Calculated lattice parameter a and density: crystals of the WC type

Below are lattice parameter a and density for 13 crystals of the WC type. The values were computed with PBEsol, using the unnamed plane-wave code.

```
crystal  a (Å)  density (g/cm³)
GeS       3.53            4.590
TiSe      3.37            6.385
ErSc      3.36            6.685
HfN       3.07           13.635
TaC       3.02           14.166
MoB       2.94            7.958
RuSi      2.90            8.203
TiCo      2.82            6.824
AuPd      2.80           15.945
AuPt      2.78           20.342
RuMo      2.74           11.440
AgIr      2.72           16.367
CuRu      2.61           10.822
```

In most cases, the higher the density, the smaller the lattice parameter a. HfN and TiCo depart from this. The density of HfN is higher (13.635 g/cm³ against 6.824 g/cm³), but its lattice parameter a is larger (3.07 Å against 2.82 Å). Lattice parameter a ranges from 2.61 Å for CuRu to 3.53 Å for GeS. Mean lattice parameter a: 2.75 Å for the 3 crystals that contain ruthenium, 3.04 Å for the rest.